Below are 8 crystals of space group P-3m1 with their shear modulus and elastic constant C11, each calculated with MEAM using LAMMPS.

```
crystal   shear modulus (GPa)  C11 (GPa)
Fe3Co2Ni                64.72      345.3
Co6Pd                   90.20      333.2
MnFe2Ni9                82.37      303.9
NiPd                    65.10      302.1
CoCu                    65.34      285.4
NiPd5                   53.94      285.0
CoCu2                   59.13      274.5
TiAl2Ni3                51.94      274.5
```

Elastic constant C11 and shear modulus mostly rise together here. One exception: Fe3Co2Ni has a higher elastic constant C11 than MnFe2Ni9 (345.3 GPa against 303.9 GPa), while its shear modulus is lower (64.72 GPa against 82.37 GPa).

The shear modulus is highest for Co6Pd (90.20 GPa) and lowest for TiAl2Ni3 (51.94 GPa). For MnFe2Ni9 and NiPd, the elastic constant C11 is close (303.9 GPa, 302.1 GPa), while the shear modulus is not (82.37 GPa, 65.10 GPa).